Below we give the formation energy and band gap for 13 crystals of space group C2 that contain silicon, as calculated with PBE in Quantum ESPRESSO. The mean atomic mass column reflects the composition only and is not a result of the calculations.

| crystal | formation energy (eV/atom) | mean atomic mass (u) | band gap (eV) |
|---|---|---|---|
| SiGe3Sn2N8 | -0.007 | 42.5 | 1.11 |
| Ta2NbSi3Ge3 | -0.358 | 84.1 | 0.00 |
| Ta3Si4Ge2 | -0.368 | 88.9 | 0.00 |
| TiNbSi2Ge2 | -0.445 | 57.0 | 0.00 |
| Si3Ge3N8 | -0.480 | 29.6 | 2.76 |
| ZrHf7Si8 | -0.824 | 97.8 | 0.00 |
| Sc5Zr3Si8 | -0.871 | 45.2 | 0.00 |
| Cu4SiCO6 | -1.040 | 32.5 | 1.51 |
| HfSiGe2O8 | -2.293 | 40.0 | 4.23 |
| ScGaSi2O7 | -2.715 | 25.7 | 4.01 |
| LaYSi2O7 | -3.190 | 36.0 | 4.79 |
| LuScSi2O7 | -3.204 | 35.3 | 4.68 |
| LuYSi2O7 | -3.239 | 39.3 | 4.89 |

A larger band gap mostly goes with a lower formation energy in this set. Compared with TiNbSi2Ge2, SiGe3Sn2N8 has a larger band gap (1.11 eV against 0.00 eV), yet a higher formation energy (-0.007 eV/atom against -0.445 eV/atom), contrary to the trend. We find a further counterexample in Si3Ge3N8 and Sc5Zr3Si8. With 2.76 eV, Si3Ge3N8 has the larger band gap, while Sc5Zr3Si8 reaches 0.00 eV. The formation energy of Si3Ge3N8, however, is higher, at -0.480 eV/atom compared with -0.871 eV/atom for Sc5Zr3Si8. For the 6 entries that contain oxygen, the average band gap comes to 4.02 eV, while the remaining entries average 0.55 eV.